# Crystals that contain oxygen: effective hole mass and band gap

For this table we took 11 crystals that contain oxygen and ran r2SCAN+D3(BJ) calculations in VASP 6.6.1 to get their effective hole mass and band gap. The geometries came from an earlier relaxation with PBE+D3(BJ). The mean atomic mass was simply worked out from each formula and was not part of the calculated results.

```
crystal               hole mass (mₑ)  mean atomic mass (u)  band gap (eV)
ZnSn3O4 (Pmm2)                  0.63                 60.69           0.70
Mg3ZnO4 (P4mm)                  0.75                 25.29           0.48
ZnSn3O4 (P4mm)                  0.86                 60.69           1.16
CdSn3O4 (P4mm)                  0.92                 66.57           0.41
MgSn3O4 (P4mm)                  0.97                 55.55           1.12
CuSn3O4 (Fmm2)                  1.18                 60.46           0.80
Mg3Ga2Cl2O5 (I4/mmm)            1.34                 30.27           2.37
Ca3Ga2Cl2O5 (I4/mmm)            1.43                 34.21           3.27
Sr3Ga2Cl2O5 (I4/mmm)            1.49                 46.10           2.40
ZnPb3O4 (P4mm)                  1.72                 93.87           1.84
PbO (Pmn2_1)                    3.00                111.60           2.07
```

For effective hole mass, the range ran from 0.63 mₑ for ZnSn3O4 (Pmm2) up to 3.00 mₑ for PbO. We saw effective hole mass follow band gap in the main, so that a larger band gap usually went with a larger effective hole mass. An exception we marked was Ca3Ga2Cl2O5. Its band gap of 3.27 eV was larger than the 2.07 eV of PbO, but its effective hole mass of 1.43 mₑ came out smaller than the 3.00 mₑ of PbO. We grouped together the 5 crystals that contain tin. Their effective hole mass averaged 0.91 mₑ, while the other crystals averaged 1.62 mₑ. Down the group, Mg3Ga2Cl2O5 1.34 mₑ, Ca3Ga2Cl2O5 1.43 mₑ, Sr3Ga2Cl2O5 1.49 mₑ, each step gave a greater value of effective hole mass than the one before.